The table below lists the effective electron mass, energy above the bulk, band gap and effective hole mass of 6 single layers, all of which I calculated with PBEsol+D3 in SIESTA 5.4.2.

```
crystal  electron mass (mₑ)  energy above the bulk (J/m²)  band gap (eV)  hole mass (mₑ)
LiIO4                  1.12                           0.8          2.133           2.497
MgH2O2                 0.60                           1.1          4.020           1.076
SnS2                   0.35                           0.4          1.448           0.435
MgPb3I8                0.28                           0.2          2.747           1.422
SiPbCS                 0.24                           0.3          0.544           0.426
In2TeSe                0.18                           0.4          1.246           0.219
```

A larger effective hole mass mostly goes with a larger effective electron mass in this table. MgPb3I8 has a larger effective hole mass than MgH2O2 (1.422 mₑ against 1.076 mₑ), yet its effective electron mass is smaller: 0.28 mₑ against 0.60 mₑ. The largest effective electron mass in the table belongs to LiIO4 (1.12 mₑ), the smallest to In2TeSe (0.18 mₑ).